Listed below are the density of states near the Fermi level, mean nearest-neighbour distance and density of 8 crystals that contain nitrogen. All values were calculated with LDA using SIESTA.

```
crystal            DOS within 0.2 eV of the Fermi level (states/eV per atom)  mean nearest-neighbour distance (Å)  density (g/cm³)
Ga4AsPN2 (P3m1)                                                          0.1                                2.095            5.430
Ti4CN3 (C2/m)                                                            0.4                                2.094            5.486
Zr3N (P6_322)                                                            0.7                                2.234            6.857
Nb2VN3 (P-6m2)                                                           0.2                                2.139            7.852
ZrIn3N4 (Pm-3m)                                                          0.3                                2.324            8.126
TaNb3As2N2 (Pmm2)                                                        0.2                                2.372            9.669
Hf2CN (C2/m)                                                             0.2                                2.250           13.738
Hf5CN4 (I4/m)                                                            0.3                                2.234           14.093
```

- A tendency is seen for the density to be higher in crystals whose mean nearest-neighbour distance is larger.
- An exception is ZrIn3N4: its mean nearest-neighbour distance is larger than that of Hf5CN4 (2.324 Å against 2.234 Å), yet its density is lower (8.126 g/cm³ against 14.093 g/cm³).
- The highest density in the table is found for Hf5CN4 (14.093 g/cm³), the lowest for Ga4AsPN2 (5.430 g/cm³).